Below are 6 crystals of the CsCl type with their formation energy, net spin moment per atom and volume per atom. I computed every value in SIESTA at the vdW-DF-cx level.

| crystal | formation energy (eV/atom) | net moment per atom (μB) | volume per atom (Å³) |
|---|---|---|---|
| RuMo | 0.3503 | 0.001 | 14.8 |
| CoRu | 0.3471 | 0.773 | 12.1 |
| FeRu | 0.1913 | 1.458 | 12.6 |
| FeNi | 0.0952 | 1.747 | 11.2 |
| MnZn | 0.0510 | 0.000 | 13.1 |
| MnNi | 0.0421 | 2.166 | 12.0 |

Most crystals with a larger volume per atom come out with a smaller net spin moment per atom. This does not hold for RuMo and MnZn: RuMo has the larger volume per atom of the two, 14.8 Å³ against 13.1 Å³, and still the larger net spin moment per atom, 0.001 μB against 0.000 μB. Although CoRu (12.1 Å³) and MnNi (12.0 Å³) are close in volume per atom, their net spin moment per atom differs clearly, with 0.773 μB for CoRu against 2.166 μB for MnNi. I find the largest volume per atom for RuMo (14.8 Å³) and the smallest volume per atom for FeNi (11.2 Å³).